Computed ionisation energy, electron affinity and minimum direct gap for films that contain sulfur

The table below lists the ionisation energy, electron affinity and minimum direct gap of 10 films that contain sulfur, all calculated with LDA in PySCF. Each structure entered these calculations after a prior relaxation with PBEsol.

| crystal | crystal structure | film | ionisation energy (eV) | electron affinity (eV) | minimum direct gap (eV) |
|---|---|---|---|---|---|
| AgGaS2(110) | I-42d | 4.0 Å | 6.410 | 4.0 | 2.65 |
| Ge3S2O4(101) | – | 7 Å, S at the surface | 6.279 | 5.3 | 0.99 |
| HgS(10-10) | P3_221 | 8.3 Å | 6.032 | 4.8 | 1.22 |
| CdHgTeS(11-20) | R3m | 6.6 Å | 5.428 | 4.5 | 0.97 |
| Ge2SeS(010) | Cm | 7.7 Å | 5.280 | 4.5 | 0.91 |
| Pb2SeS(100) | Pmn2_1 | 4.3 Å | 5.035 | 3.6 | 1.62 |
| Ge2SnS3(11-20) | P3m1 | 5.8 Å | 4.897 | 4.4 | 0.73 |
| SnPbSeS(11-20) | R3m | 8.4 Å | 4.741 | 3.9 | 0.98 |
| Sn3Se2S(10-10) | P-3m1 | 14.4 Å | 4.726 | 4.5 | 0.22 |
| Sn2PbS3(11-20) | P-3m1 | 8.2 Å | 4.670 | 3.9 | 0.93 |

At one end of the range stands AgGaS2(110), whose ionisation energy of 6.410 eV is the highest in the table, and at the other end Sn2PbS3(11-20), with 4.670 eV. The minimum direct gap and the ionisation energy tend to rise together: where the minimum direct gap is larger, the ionisation energy is mostly higher too. The tendency does not hold for every pair. SnPbSeS(11-20) has the larger minimum direct gap (0.98 eV against 0.91 eV for Ge2SeS(010)), yet its ionisation energy of 4.741 eV is lower than that of Ge2SeS(010), at 5.280 eV. Among the 4 crystals that contain tin, the ionisation energy averages 4.758 eV, whereas the others give a mean of 5.744 eV. Ge3S2O4(101) and SnPbSeS(11-20) nearly match in minimum direct gap, at 0.99 eV and 0.98 eV, but not in ionisation energy, where they give 6.279 eV and 4.741 eV.